### The reflectance at 589 nm, refractive index at 193 nm and mean nearest-neighbour distance of crystals of space group Im-3m

Calculations with r2SCAN in VASP give the reflectance at 589 nm, refractive index at 193 nm and mean nearest-neighbour distance of the 6 crystals of space group Im-3m collected in the table.

\begin{tabular}{lrrr}
\hline
crystal & reflectance at 589 nm (\%) & refractive index at 193 nm & mean nearest-neighbour distance (Å) \\
\hline
Ta3NbAl12 & 62.3 & 1.72 & 2.804 \\
Ti3NbAl12 & 46.5 & 1.40 & 2.786 \\
Ta7Ag & 61.4 & 1.31 & 2.850 \\
Hf3NbAl12 & 49.6 & 1.19 & 2.847 \\
Ca12Si3SnO4 & 27.7 & 1.19 & 2.562 \\
Ca12SiSn3O4 & 28.2 & 1.02 & 2.596 \\
\hline
\end{tabular}

No crystal in the table exceeds Ta7Ag in mean nearest-neighbour distance, which reaches 2.850 Å there, and none falls below Ca12Si3SnO4, at 2.562 Å. On the whole, the mean nearest-neighbour distance is larger where the reflectance at 589 nm is higher, though the tendency is not without exceptions. Not every pair fits, however. For Ta3NbAl12 and Ta7Ag the reflectance at 589 nm is 62.3 % and 61.4 %, and the mean nearest-neighbour distance is 2.804 Å and 2.850 Å, so the higher reflectance at 589 nm here goes with the smaller mean nearest-neighbour distance.